## Films with (001) faces: surface energy, density of states near the Fermi level and mean nearest-neighbour distance

For 9 films with (001) faces, the surface energy, density of states near the Fermi level and mean nearest-neighbour distance were calculated with PBEsol using GPAW 26.7.0, and the results are collected in the table below.

```
crystal,crystal structure,film,surface energy (J/m²),DOS within 0.2 eV of the Fermi level (states/eV per atom),mean nearest-neighbour distance (Å)
Ti2Zn(001),I4/mmm,10.7 Å,2.5,1.35,2.7018
Co(001),fcc,15.7 Å,3.0,1.15,2.4366
W2Mo(001),I4/mmm,9.5 Å,4.3,0.98,2.6439
Ti2WSi6(001),C222,12.9 Å,2.2,0.61,2.5453
TiMoSi4(001),P2/c,8.9 Å,2.1,0.58,2.4625
CoNiSi2(001),P2_1,4.4 Å,1.6,0.54,2.2697
ScSe(001),rock salt,8.1 Å,0.5,0.53,2.6084
Ba2IrO4(001),I4/mmm,6.6 Å,0.5,0.52,2.2291
YAs(001),rock salt,11.5 Å,0.8,0.10,2.8338
```

On balance, a higher density of states near the Fermi level goes with a higher surface energy in this set. An exception is Ti2Zn(001) compared with W2Mo(001): although the density of states near the Fermi level of Ti2Zn(001) is higher (1.35 states/eV per atom against 0.98 states/eV per atom), its surface energy is lower (2.5 J/m² against 4.3 J/m²).